For 9 films with (11-20) faces that contain arsenic we now have band gap, mean nearest-neighbour distance and electron affinity, calculated at the LDA level in Quantum ESPRESSO. They are all in the table.

| crystal | crystal structure | film | band gap (eV) | mean nearest-neighbour distance (Å) | electron affinity (eV) |
|---|---|---|---|---|---|
| LiAsO3(11-20) | R-3 | 9.6 Å | 2.88 | 1.82 | 4.848 |
| Al3In2As3P2(11-20) | R3m | 4.0 Å | 1.76 | 2.38 | 3.950 |
| Al2Ga3As2P3(11-20) | R3m | 3.9 Å | 1.75 | 2.30 | 4.015 |
| GaAl3As4(11-20) | R3m | 4.0 Å | 1.73 | 2.38 | 3.974 |
| AlB3As2P2(11-20) | R3m | 3.4 Å | 1.34 | 1.94 | 4.428 |
| GaInSbAs(11-20) | P3m1 | 4.3 Å | 1.33 | 2.48 | 4.059 |
| Sn2AsI(11-20) | R-3m | 4.2 Å | 0.73 | 2.79 | 3.898 |
| AlInSbAs(11-20) | P3m1 | 6.4 Å | 0.38 | 2.54 | 4.786 |
| SbAs(11-20) | R3m | 6.1 Å | 0.19 | 2.58 | 4.698 |

In most cases the crystal with the larger band gap has the smaller mean nearest-neighbour distance. Compare Al3In2As3P2(11-20) with AlB3As2P2(11-20): band gap is 1.76 eV and 1.34 eV, mean nearest-neighbour distance is 2.38 Å and 1.94 Å. So Al3In2As3P2(11-20) has the larger band gap but the larger mean nearest-neighbour distance.